The table covers 13 elemental crystals. Their elastic constant C11, elastic constant C44 and volume per atom were obtained from calculations with rSCAN in VASP.

```
crystal       C11 (GPa)  C44 (GPa)  volume per atom (Å³)
C (diamond)        1123        594                 5.619
Ir (fcc)            626        273                14.304
Re (fcc)            586        220                14.737
Rh (fcc)            446        197                13.739
Ta (bcc)            271         73                18.049
Pd (fcc)            218         66                14.904
Au (fcc)            172         30                17.542
Si (diamond)        169         83                20.069
Ag (fcc)            128         47                17.219
Ge (diamond)        127         67                22.999
Ag (bcc)             97         59                17.367
Sn (diamond)         66         31                35.484
Li (fcc)             15         11                21.070
```

A higher elastic constant C11 mostly goes with a smaller volume per atom. Ta and Ag (fcc) do not follow this: Ta has the higher elastic constant C11 (271 GPa against 128 GPa), but its volume per atom is larger (18.049 Å³ against 17.219 Å³). Likewise, Si has a higher elastic constant C11 than Ag (bcc) (169 GPa vs. 97 GPa) but the larger volume per atom of the two (20.069 Å³ vs. 17.367 Å³). Sn marks the upper end of the volume per atom range with 35.484 Å³, and C the lower end with 5.619 Å³.